VASP calculations with PBE give the formation energy, band gap and density listed here for 10 crystals that contain oxygen.

```json
[
  {"crystal": "ZrTiO4 (P2_1/c)", "formation energy (eV/atom)": -3.21, "band gap (eV)": 2.12, "density (g/cm³)": 4.7},
  {"crystal": "BaSrYTaO6 (F-43m)", "formation energy (eV/atom)": -3.16, "band gap (eV)": 3.42, "density (g/cm³)": 6.5},
  {"crystal": "BaSrTi2O6 (Imm2)", "formation energy (eV/atom)": -3.12, "band gap (eV)": 2.17, "density (g/cm³)": 5.4},
  {"crystal": "Ti4O5 (I4/m)", "formation energy (eV/atom)": -2.72, "band gap (eV)": 0.00, "density (g/cm³)": 4.9},
  {"crystal": "KZr2BiO6 (Amm2)", "formation energy (eV/atom)": -2.63, "band gap (eV)": 3.38, "density (g/cm³)": 5.9},
  {"crystal": "Na2TaNbO6 (Fm-3m)", "formation energy (eV/atom)": -2.59, "band gap (eV)": 1.92, "density (g/cm³)": 5.5},
  {"crystal": "V2PbP4O14 (P-1)", "formation energy (eV/atom)": -2.18, "band gap (eV)": 0.16, "density (g/cm³)": 4.0},
  {"crystal": "Y2PTe2O (P-3m1)", "formation energy (eV/atom)": -1.04, "band gap (eV)": 0.00, "density (g/cm³)": 6.2},
  {"crystal": "NaO (P6_3/mmc)", "formation energy (eV/atom)": -0.49, "band gap (eV)": 0.00, "density (g/cm³)": 1.9},
  {"crystal": "Cs2AuPtO6 (Fm-3m)", "formation energy (eV/atom)": -0.30, "band gap (eV)": 0.00, "density (g/cm³)": 8.1}
]
```

Formation energy ranges from −3.21 eV/atom for ZrTiO4 to −0.30 eV/atom for Cs2AuPtO6. Crystals with a larger band gap mostly have a lower formation energy. V2PbP4O14 does not fit this trend. Its band gap is larger than that of Ti4O5 (0.16 eV against 0.00 eV), yet its formation energy is higher (−2.18 eV/atom against −2.72 eV/atom). As usual for PBE, the calculated band gaps are likely smaller than measured values.